The table lists distance to the site's neighbours, change in volume per atom and maximum gap near the Fermi level for 12 germanium-doped crystals, calculated with PBEsol in VASP 6.6.1.

\begin{tabular}{lrrrrr}
\hline
crystal & crystal structure & defect & mean distance to neighbours (Å) & change in volume (\%) & max. gap near the Fermi level (eV) \\
\hline
BN & wurtzite & Ge-doped, cell of 36 atoms & 1.795 & 4.46 & 4.5 \\
AlGaO3 & Cm & Ge-doped, cell of 30 atoms & 2.043 & 2.72 & 2.4 \\
Si3C5 & P-43m & Ge-doped, cell of 64 atoms & 1.920 & 2.51 & 0.6 \\
ScAlO3 & R3c & Ge-doped, cell of 40 atoms & 2.050 & 2.48 & 3.5 \\
Al2O3 & R-3c & Ge-doped, cell of 40 atoms & 2.059 & 2.05 & 3.6 \\
GaInO3 & R3c & Ge-doped, cell of 40 atoms & 1.953 & 0.92 & 1.5 \\
AlGaInP3 & Imm2 & Ge-doped, cell of 30 atoms & 2.510 & 0.87 & 1.1 \\
CaZn2P2 & P-3m1 & Ge-doped, cell of 30 atoms & 2.469 & 0.74 & 0.5 \\
RuSi & P2\_13 & Ge-doped, cell of 32 atoms & 2.727 & 0.60 & 0.2 \\
Al2GaP3 & Imm2 & Ge-doped, −2\% biaxial strain in the (100) plane, cell of 30 atoms & 2.360 & 0.56 & 1.0 \\
SiO2 & P2\_12\_12\_1 & Ge-doped, cell of 24 atoms & 1.739 & 0.29 & 5.1 \\
Al3GaSb4 & R3m & Ge-doped, cell of 32 atoms & 2.477 & -1.43 & 0.6 \\
\hline
\end{tabular}

- Where the maximum gap near the Fermi level is larger, the distance to the site's neighbours is usually smaller.
- The trend fails for Ge-doped Al2O3 against Ge-doped Si3C5. Maximum gap near the Fermi level: 3.6 eV and 0.6 eV. Distance to the site's neighbours: 2.059 Å and 1.920 Å. So Ge-doped Al2O3 has the larger maximum gap near the Fermi level, yet its distance to the site's neighbours is larger.
- The 3 crystals that contain phosphorus have a mean distance to the site's neighbours of 2.446 Å, the others one of 2.085 Å.
- Ge-doped RuSi has the largest distance to the site's neighbours in the table, 2.727 Å, and Ge-doped SiO2 the smallest, 1.739 Å.